### Substitution energy, distance to the site's neighbours and density of states near the Fermi level for a set of point defects in crystals that contain titanium

This table covers 8 point defects in crystals that contain titanium. For each, it gives the substitution energy, distance to the site's neighbours and density of states near the Fermi level, calculated with r2SCAN+D3(BJ) in VASP.

| crystal | crystal structure | defect | substitution energy (eV) | mean distance to neighbours (Å) | DOS within 0.4 eV of the Fermi level (states/eV per atom) |
|---|---|---|---|---|---|
| ZrTiSeS3 | P3m1 | Bi-doped, cell of 24 atoms | 2.4 | 3.08 | 0.4 |
| TiPtTe2Se2 | P-3m1 | Bi-doped, cell of 24 atoms | 2.2 | 2.94 | 0.5 |
| Zr2TiSe6 | C2/m | La-doped, cell of 27 atoms | 0.4 | 2.91 | 0.2 |
| TiTe2 | CdI2 type | Sc-doped, cell of 27 atoms | -1.0 | 2.86 | 0.4 |
| ZrTiTeSe3 | Pm | Hf-doped, cell of 24 atoms | -0.8 | 2.69 | 0.2 |
| TiSe2 | CdI2 type | Sn-doped, cell of 27 atoms | 3.3 | 2.67 | 0.3 |
| HfTiSe2S2 | P2/m | In-doped, cell of 24 atoms | 3.3 | 2.66 | 0.3 |
| TiS2 | CdI2 type | Al-doped, cell of 27 atoms | 2.2 | 2.40 | 0.1 |

The highest density of states near the Fermi level in the table belongs to Bi-doped TiPtTe2Se2 (0.5 states/eV per atom). The lowest density of states near the Fermi level belongs to Al-doped TiS2 (0.1 states/eV per atom). The distance to the site's neighbours largely follows the density of states near the Fermi level. Crystals with a higher density of states near the Fermi level mostly show a larger distance to the site's neighbours. An exception is Sn-doped TiSe2. Its density of states near the Fermi level of 0.3 states/eV per atom is higher than the 0.2 states/eV per atom of La-doped Zr2TiSe6. Its distance to the site's neighbours of 2.67 Å is smaller than the 2.91 Å of La-doped Zr2TiSe6. In-doped HfTiSe2S2 and Hf-doped ZrTiTeSe3 form another counterexample. The density of states near the Fermi level of In-doped HfTiSe2S2 is higher (0.3 states/eV per atom against 0.2 states/eV per atom), while its distance to the site's neighbours is smaller (2.66 Å against 2.69 Å).